The table lists the formation energy, mean nearest-neighbour distance and maximum zone-centre phonon frequency without LO shift of 8 crystals that contain indium, calculated with PBEsol in VASP. Unlike the other columns, the mean atomic mass comes from the formula alone.

| crystal | formation energy (eV/atom) | mean nearest-neighbour distance (Å) | max. phonon at Γ, no LO shift (cm⁻¹) | mean atomic mass (u) |
|---|---|---|---|---|
| InAg3 (P-3m1) | 0.0328 | 2.866 | 168.83 | 109.61 |
| In6Sb2AsP3 (Cm) | -0.1171 | 2.602 | 299.13 | 91.69 |
| Al2In3As4N (R3m) | -0.1355 | 2.409 | 501.15 | 71.21 |
| InTe (NiAs type) | -0.2741 | 3.098 | 146.95 | 121.21 |
| KIn3Sb2Te2 (P-4m2) | -0.3003 | 2.888 | 181.36 | 110.28 |
| ScGaIn2N4 (R3m) | -0.4604 | 2.236 | 603.63 | 50.04 |
| ScInS2 (R3m) | -1.3297 | 2.694 | 313.97 | 55.97 |
| Y2Sc2InN5 (I4mm) | -1.4944 | 2.268 | 627.70 | 45.26 |

The mean atomic mass mostly falls as the maximum zone-centre phonon frequency without LO shift rises, being lower in crystals whose maximum zone-centre phonon frequency without LO shift is higher. The tendency fails for Al2In3As4N compared with ScInS2: maximum zone-centre phonon frequency without LO shift 501.15 cm⁻¹ against 313.97 cm⁻¹, yet mean atomic mass 71.21 u against 55.97 u, so its mean atomic mass is higher despite its higher maximum zone-centre phonon frequency without LO shift. Averaged over the 3 crystals that contain nitrogen, the maximum zone-centre phonon frequency without LO shift is 577.49 cm⁻¹. Over the others it is 222.05 cm⁻¹. Y2Sc2InN5 has the highest maximum zone-centre phonon frequency without LO shift in the table (627.70 cm⁻¹), InTe the lowest maximum zone-centre phonon frequency without LO shift (146.95 cm⁻¹).